Calculated mean nearest-neighbour distance and surface energy of films with (001) faces

The mean nearest-neighbour distance and surface energy of 15 films with (001) faces are listed below. They were computed with UPET, using PET-OMat-S.

| crystal | crystal structure | film | mean nearest-neighbour distance (Å) | surface energy (J/m²) |
|---|---|---|---|---|
| Al(001) | fcc | 16.1 Å | 2.8521 | 0.903 |
| TiAu2(001) | I4/mmm | 8.5 Å | 2.8288 | 1.555 |
| CaMgSi(001) | Pnma | 12.4 Å | 2.7963 | 0.821 |
| Pd(001) | fcc | 11.6 Å | 2.7758 | 1.476 |
| TiAl4(001) | Immm | 14.0 Å | 2.7743 | 1.446 |
| AuSb2(001) | Pa-3 | 6.7 Å | 2.7411 | 0.385 |
| Al2CuAg2(001) | C2/m | 9.3 Å | 2.6711 | 0.959 |
| Ta3Si4Ge2(001) | C222 | 6.6 Å | 2.6398 | 2.091 |
| Ni3Sn4(001) | C2/m | 15.3 Å | 2.5805 | 0.845 |
| Ni3Pt2(001) | C2/m | 4.2 Å | 2.5009 | 2.149 |
| FeCo2(001) | I4/mmm | 10.6 Å | 2.4737 | 2.687 |
| Ni(001) | fcc | 21.1 Å | 2.4655 | 2.443 |
| Zr2HfN3(001) | Immm | 9.6 Å | 2.2010 | 2.130 |
| Ti2N(001) | I4_1/amd | 6.6 Å | 2.0515 | 1.828 |
| Fe2MoB4(001) | Immm | 18.9 Å | 1.9409 | 2.396 |

The surface energy of FeCo2(001) is 2.687 J/m², the highest in the table. The surface energy of AuSb2(001) is 0.385 J/m², the lowest. Crystals with a higher surface energy mostly have a smaller mean nearest-neighbour distance. There are exceptions. TiAu2(001) does not fit the pattern when set beside Ni3Sn4(001). Its surface energy is higher (1.555 J/m² against 0.845 J/m²). Its mean nearest-neighbour distance is larger (2.8288 Å against 2.5805 Å).